Defect formation energy, outward shift of the neighbours and maximum shift of a host atom for a set of titanium vacancies

Listed below are 9 titanium vacancies with their defect formation energy, outward shift of the neighbours and maximum shift of a host atom. These are calculated values, obtained with r2SCAN in the unnamed plane-wave code.

| crystal | crystal structure | defect | defect formation energy (eV) | mean outward shift of neighbours (Å) | max. shift of a host atom (Å) |
|---|---|---|---|---|---|
| ZrTi3O8 | Pm | Ti vacancy (site 2 of 3), cell of 23 atoms | 14.78 | −0.14 | 1.48 |
| ZrTiH2 | Pmmm | Ti vacancy, cell of 31 atoms | 2.77 | −0.07 | 0.12 |
| Ti8Si7Ge | Pmmm | Ti vacancy (site 2 of 4), cell of 31 atoms | 1.57 | −0.05 | 0.09 |
| Zr2HfTiSi4 | Pm | Ti vacancy, cell of 31 atoms | 3.42 | −0.03 | 0.06 |
| TiCrC2 | R-3m | Ti vacancy, cell of 27 atoms | 5.37 | −0.02 | 0.23 |
| HfTi3CN3 | R3m | Ti vacancy (site 1 of 3), +4.5% biaxial strain in the (0001) plane, cell of 31 atoms | 3.08 | 0.11 | 0.12 |
| HfTi2CN2 | I4/mmm | Ti vacancy, cell of 29 atoms | 3.62 | 0.13 | 0.17 |
| Ti3SeS5 | – | Ti vacancy (next to 5 S and 1 Se), sheet, cell of 26 atoms | 6.32 | 0.31 | 1.41 |
| TiS3 | – | Ti vacancy, sheet, cell of 31 atoms | 2.60 | 0.33 | 0.72 |

As far as this table shows, the outward shift of the neighbours gives no clear indication of the maximum shift of a host atom. The outward shift of the neighbours is largest for the Ti vacancy in TiS3 and smallest for the Ti vacancy in ZrTi3O8, at 0.33 Å and −0.14 Å. All defects considered here are neutral. Their energies are given for atoms exchanged with the pure elements.